### Table of maximum shift of a host atom and defect formation energy for chlorine vacancies

This data set lists the maximum shift of a host atom and defect formation energy of 10 chlorine vacancies. All values were calculated with PET-OMat-S in UPET.

| crystal | crystal structure | defect | max. shift of a host atom (Å) | defect formation energy (eV) |
|---|---|---|---|---|
| KCl | rock salt | Cl vacancy, cell of 31 atoms | 0.06 | 0.3 |
| K2BrCl | P4/mmm | Cl vacancy, cell of 31 atoms | 0.34 | 3.9 |
| LiCl | rock salt | Cl vacancy, cell of 53 atoms | 0.25 | −0.2 |
| KSn2Cl5 | I4/mcm | Cl vacancy (1-fold site), cell of 31 atoms | 0.70 | 2.8 |
| LuBi2ClO4 | P4/mmm | Cl vacancy, cell of 31 atoms | 0.03 | 3.0 |
| K2PdCl4 | P4/mmm | Cl vacancy, +0.75% biaxial strain in the (001) plane, cell of 27 atoms | 0.15 | 2.6 |
| RbNiCl3 | P6_3/mmc | Cl vacancy, cell of 29 atoms | 0.18 | 2.0 |
| Au2BrCl | I4_1md | Cl vacancy, −2.4% biaxial strain in the (001) plane, cell of 31 atoms | 0.92 | 2.1 |
| Na5BrCl4 | R-3m | Cl vacancy (site 1 of 2), cell of 29 atoms | 0.08 | 4.4 |
| Na2BrCl | R-3m | Cl vacancy, cell of 27 atoms | 0.09 | 4.5 |

The maximum shift of a host atom of a crystal here gives little indication of its defect formation energy. Splitting the table, the 4 crystals that contain bromine average 3.7 eV in defect formation energy, and the remainder 1.8 eV. The defects are treated as neutral. Atoms added or removed are taken from or returned to the pure elements.